## Crystals that contain calcium compared by elastic constant C33, formation energy and elastic constant C44

Here we have 12 crystals that contain calcium, and for each one the elastic constant C33, formation energy and elastic constant C44 were calculated with PET-MAD-S 1.6, using UPET 0.3.1. Whether all of these crystals can be made is not something this kind of calculation shows, and some of them exist only on paper.

\begin{tabular}{lrrr}
\hline
crystal & C33 (GPa) & formation energy (eV/atom) & C44 (GPa) \\
\hline
CaMg2Pb (P4/mmm) & 47.54 & -0.1148 & 9 \\
CaCd3Ge (P4/nmm) & 89.52 & -0.2027 & 12 \\
CaZn3Cu2 (P6/mmm) & 135.45 & -0.2679 & 47 \\
CaAg4SbP (R3m) & 80.24 & -0.3008 & 13 \\
SrCaPt10 (P6/mmm) & 355.56 & -0.5931 & 74 \\
CaGe3Se2S2 (P4/mmm) & 161.18 & -0.6878 & 24 \\
Ca3MgC4N8 (R-3m) & 215.25 & -0.9897 & 14 \\
Ca2Sb (I4/mmm) & 103.50 & -1.0570 & 27 \\
CaAl4PbSe8 (P422) & 105.05 & -1.1716 & 22 \\
NaCaLaBr6 (P312) & 33.76 & -2.2719 & 15 \\
BaCaCl2F2 (R-3m) & 29.47 & -3.2490 & 14 \\
K2CaZnF6 (P4/mmm) & 132.97 & -3.2702 & 21 \\
\hline
\end{tabular}

Knowing the elastic constant C44 of a crystal here doesn't tell you much about its formation energy, since the two aren't related in any obvious way.